Volume per atom, density and effective electron mass of crystals of space group P4/nmm

The table lists the volume per atom, density and effective electron mass of 12 crystals of space group P4/nmm, calculated with WC in SIESTA 5.4.2.

```json
[
  {"crystal": "CsRbSCl6", "volume per atom (Å³)": 27.552, "density (g/cm³)": 3.101, "electron mass (mₑ)": 0.6},
  {"crystal": "BaIF", "volume per atom (Å³)": 27.265, "density (g/cm³)": 5.750, "electron mass (mₑ)": 0.5},
  {"crystal": "BaBrF", "volume per atom (Å³)": 24.076, "density (g/cm³)": 5.431, "electron mass (mₑ)": 0.5},
  {"crystal": "BaCuTeF", "volume per atom (Å³)": 21.800, "density (g/cm³)": 6.617, "electron mass (mₑ)": 0.3},
  {"crystal": "BaCuSeF", "volume per atom (Å³)": 19.579, "density (g/cm³)": 6.336, "electron mass (mₑ)": 0.4},
  {"crystal": "SrHCl", "volume per atom (Å³)": 18.990, "density (g/cm³)": 3.616, "electron mass (mₑ)": 0.6},
  {"crystal": "LiBeBi", "volume per atom (Å³)": 18.863, "density (g/cm³)": 6.600, "electron mass (mₑ)": 0.3},
  {"crystal": "CaCdPF", "volume per atom (Å³)": 17.794, "density (g/cm³)": 4.723, "electron mass (mₑ)": 0.2},
  {"crystal": "CaClF", "volume per atom (Å³)": 16.799, "density (g/cm³)": 3.115, "electron mass (mₑ)": 0.7},
  {"crystal": "LiBeAs", "volume per atom (Å³)": 14.239, "density (g/cm³)": 3.532, "electron mass (mₑ)": 0.3},
  {"crystal": "NbPO5", "volume per atom (Å³)": 11.995, "density (g/cm³)": 4.032, "electron mass (mₑ)": 1.8},
  {"crystal": "TaPO5", "volume per atom (Å³)": 11.808, "density (g/cm³)": 5.864, "electron mass (mₑ)": 0.9}
]
```

The volume per atom is largest for CsRbSCl6 (27.552 Å³) and smallest for TaPO5 (11.808 Å³). Sorting the crystals by volume per atom reveals no clear pattern in the effective electron mass. The volume per atom hardly differs between NbPO5 (11.995 Å³) and TaPO5 (11.808 Å³), while the effective electron mass does: 1.8 mₑ against 0.9 mₑ.